### Crystals that contain oxygen and their calculated band gap and mean nearest-neighbour distance

Gathered in the table are 11 crystals that contain oxygen, together with their band gap and mean nearest-neighbour distance as calculated with VASP 6.6.1 using PBE.

```
crystal      structure  band gap (eV)  mean nearest-neighbour distance (Å)
Zr2TiSi3O12         P2            4.1                                 1.70
Sr2TaVO6        P4/mmm            0.0                                 2.15
Nb4AgBiO12         P-1            2.3                                 1.90
InHg3O2           Pmma            0.0                                 2.25
MoPbO4            Cmmm            0.3                                 2.01
BaAg2O2          P-3m1            0.0                                 2.56
MgZn2O3           Imm2            1.4                                 1.99
ScAlInBiO6          R3            3.1                                 2.05
Rb2NiO2         I4/mmm            1.1                                 2.18
CaFe4HgO8          R3m            0.0                                 1.99
TaPb2SbO6       P4/mmm            0.0                                 2.22
```

In most of these crystals a larger mean nearest-neighbour distance is matched by a smaller band gap, although this holds as a tendency rather than a rule. A counterexample is provided by Rb2NiO2, whose mean nearest-neighbour distance is larger than that of CaFe4HgO8 (2.18 Å against 1.99 Å) while its band gap is larger (1.1 eV against 0.0 eV). The largest mean nearest-neighbour distance in the set belongs to BaAg2O2 (2.56 Å), and the smallest to Zr2TiSi3O12 (1.70 Å).